I calculated the Poisson's ratio and elastic constant C13 of 15 crystals of space group R3m with MACE-MPA-0, using MACE, and collected the results in the following table.

| crystal | Poisson's ratio | C13 (GPa) |
|---|---|---|
| Ge2SnPb | 0.326 | 23.19 |
| Zn2TeS | 0.311 | 26.77 |
| SrCaPt3O8 | 0.352 | 72.27 |
| Co2PtRu2Si10 | 0.443 | 148.64 |
| VWC2 | 0.424 | 179.69 |
| Mg2TeSe | 0.347 | 28.97 |
| EuGdO2 | 0.303 | 49.28 |
| TiCrC | 0.348 | 128.49 |
| ScAlSb2O6 | 0.323 | 30.03 |
| Li2Ag | 0.367 | 13.91 |
| Mg4TeSe3 | 0.339 | 30.91 |
| Y2ZnO4 | 0.339 | 90.39 |
| Hf2V2N3 | 0.317 | 159.17 |
| Mg2Zn3Se5 | 0.318 | 30.45 |
| AlGaPN | 0.291 | 49.77 |

Across the table, the elastic constant C13 did not follow the Poisson's ratio in any clear way. With a Poisson's ratio of 0.311, Zn2TeS was almost level with Hf2V2N3, which had 0.317. The elastic constant C13 of the two, however, was 26.77 GPa and 159.17 GPa, a clear difference.